The table lists 16 crystals that contain palladium. For each, the density of states near the Fermi level and Fermi velocity come from rev-vdW-DF2 calculations run in CP2K.

\begin{tabular}{lrrr}
\hline
crystal & structure & DOS within 0.2 eV of the Fermi level (states/eV per atom) & mean Fermi velocity (×10⁵ m/s) \\
\hline
TiPd3 & Cu3Au type & 0.59 & 2.071 \\
BaPdAs & P-6m2 & 0.67 & 4.298 \\
Sc2ZnPd & Heusler & 0.65 & 4.446 \\
CoPdO2 & R-3m & 0.18 & 4.844 \\
PdTeSe & P3m1 & 0.45 & 5.871 \\
PdTe2 & CdI2 type & 0.49 & 6.548 \\
LiPd2Ge & Heusler & 0.47 & 6.910 \\
LiPd2Sb & Heusler & 0.44 & 7.414 \\
Li2PdSb & F-43m & 0.33 & 7.720 \\
LiPd2Sn & Heusler & 0.42 & 8.282 \\
Li2AlPd & F-43m & 0.37 & 8.467 \\
Li2GaPd & F-43m & 0.37 & 8.495 \\
Li2InPd & F-43m & 0.38 & 8.750 \\
GaPd & CsCl type & 0.33 & 8.975 \\
InPd & CsCl type & 0.38 & 9.268 \\
LiMgPd2 & Heusler & 0.19 & 10.750 \\
\hline
\end{tabular}

BaPdAs has the highest density of states near the Fermi level in the table (0.67 states/eV per atom). The lowest density of states near the Fermi level belongs to CoPdO2 (0.18 states/eV per atom). On the whole, the density of states near the Fermi level is lower where the Fermi velocity is higher. Compare Li2InPd with CoPdO2: Fermi velocity 8.750 ×10⁵ m/s against 4.844 ×10⁵ m/s, density of states near the Fermi level 0.38 states/eV per atom against 0.18 states/eV per atom. The Fermi velocity of Li2InPd is higher, and still its density of states near the Fermi level is higher. Likewise, the Fermi velocity of InPd is higher than that of Li2PdSb (9.268 ×10⁵ m/s and 7.720 ×10⁵ m/s), yet its density of states near the Fermi level is higher, with 0.38 states/eV per atom for InPd and 0.33 states/eV per atom for Li2PdSb.